# Computed volume per atom and Grüneisen parameter for a set of crystals of two elements

The table below gives the volume per atom and Grüneisen parameter of 6 crystals of two elements, as calculated with r2SCAN in VASP 6.6.1.

```
crystal,volume per atom (Å³),Grüneisen parameter at 300 K
Mg2Ge (Pnma),19.828,1.73
VCr (CsCl type),12.120,1.66
VMo (Cmmm),14.454,1.57
SrS (rock salt),27.653,1.43
CaCl2 (Pnnm),28.090,1.00
SiC (P6_3mc),10.318,0.73
```

The Grüneisen parameter and the volume per atom do not appear to be related in any systematic way here.